Calculated density and volume per atom of crystals of space group P4/mmm

The data set covers 9 crystals of space group P4/mmm. Their density and volume per atom are computed values, from PBEsol calculations run in Quantum ESPRESSO. The column giving mean atomic mass is obtained from each formula and is not an outcome of the calculations.

| crystal | density (g/cm³) | volume per atom (Å³) | mean atomic mass (u) |
|---|---|---|---|
| K2SnPbCl6 | 3.019 | 33.929 | 61.7 |
| Y2InPdSi4 | 5.878 | 18.058 | 63.9 |
| Ba2ZrNbO6 | 6.526 | 14.116 | 55.5 |
| Al4CuIr | 6.084 | 16.544 | 60.6 |
| Cs2CdPbBr6 | 4.790 | 36.913 | 106.5 |
| MgNiO2 | 5.371 | 8.888 | 28.7 |
| Sc2AlRu | 5.266 | 17.181 | 54.5 |
| Mn3Zn4Fe | 8.012 | 12.492 | 60.3 |
| TiCrCN | 5.746 | 9.095 | 31.5 |

As a rule, though not without exception, a larger volume per atom is accompanied by a higher mean atomic mass in this set. Sc2AlRu and Mn3Zn4Fe go against this tendency. The volume per atom of Sc2AlRu is larger (17.181 Å³ compared with 12.492 Å³), but its mean atomic mass, at 54.5 u, is lower than the 60.3 u of Mn3Zn4Fe. The largest volume per atom in the table belongs to Cs2CdPbBr6 (36.913 Å³), and the smallest to MgNiO2 (8.888 Å³).